# Table of ionisation energy, band gap and electron affinity for films with (010) faces

We calculated the ionisation energy, band gap and electron affinity of 6 films with (010) faces. The method was PBEsol, and the program was VASP 6.6.1. The crystal structures were relaxed beforehand with PBE.

\begin{tabular}{lrrrrr}
\hline
crystal & crystal structure & film & ionisation energy (eV) & band gap (eV) & electron affinity (eV) \\
\hline
SiO2(010) & Pna2\_1 & 10.7 Å & 8.11 & 3.6 & 4.52 \\
TiO2(010) & Pbca & 4.6 Å & 8.10 & 3.3 & 4.83 \\
MgV2O6(010) & C2/m & 6.9 Å & 7.55 & 2.8 & 4.76 \\
AlGaInAs3(010) & Imm2 & 6.2 Å & 5.05 & 0.3 & 4.77 \\
Si7Ge(010) & Cmm2 & 9.5 Å, H-capped & 4.57 & 0.6 & 3.92 \\
Li2PdO2(010) & Immm & 5.7 Å & 4.25 & 1.0 & 3.28 \\
\hline
\end{tabular}

- The table shows a trend. When the band gap is larger, the ionisation energy is mostly higher too.
- Compare Li2PdO2(010) and AlGaInAs3(010): band gap 1.0 eV and 0.3 eV, ionisation energy 4.25 eV and 5.05 eV. Here the crystal with the larger band gap has the lower ionisation energy, against the trend.
- Of all crystals here, SiO2(010) has the largest band gap. Its value is 3.6 eV. The smallest band gap belongs to AlGaInAs3(010), with 0.3 eV.